### Films with (100) faces: ionisation energy, band gap and electron affinity

Here we have 10 films with (100) faces, and the table gives their ionisation energy, band gap and electron affinity as we calculate them with HSE06@PBE in GPAW 26.7.0. The geometry comes from another method: we relax each crystal structure with PBEsol before computing anything else.

| crystal | crystal structure | film | ionisation energy (eV) | band gap (eV) | electron affinity (eV) |
|---|---|---|---|---|---|
| ZrHfO4(100) | I-4m2 | 6.0 Å | 7.696 | 5.615 | 2.081 |
| Al3GaO6(100) | – | 12 Å, Ga at the surface | 8.499 | 5.526 | 2.973 |
| AlGaO3(100) | C2/m | 17.7 Å | 8.424 | 5.035 | 3.389 |
| HfSiO4(100) | Pmn2_1 | 8.9 Å | 7.037 | 4.909 | 2.128 |
| BaTa2O6(100) | Pbam | 12.2 Å | 7.050 | 4.558 | 2.492 |
| BaIF(100) | P4/nmm | 11.5 Å | 5.770 | 4.519 | 1.251 |
| LiGaSeS(100) | Pmn2_1 | 3.9 Å | 6.650 | 3.381 | 3.270 |
| Hf3Sn2O10(100) | – | 9 Å, Sn at the surface | 6.740 | 1.926 | 4.814 |
| In2SeS(100) | Pmn2_1 | 8.1 Å | 5.792 | 1.540 | 4.251 |
| Ba2CdAs2(100) | Cmc2_1 | 9.1 Å | 3.768 | 1.073 | 2.695 |

When the ionisation energy goes up, the band gap mostly goes up with it. Compare Hf3Sn2O10(100) with BaIF(100). With 6.740 eV against 5.770 eV, Hf3Sn2O10(100) has the higher ionisation energy, yet its band gap of 1.926 eV comes out smaller than the 4.519 eV we find for BaIF(100).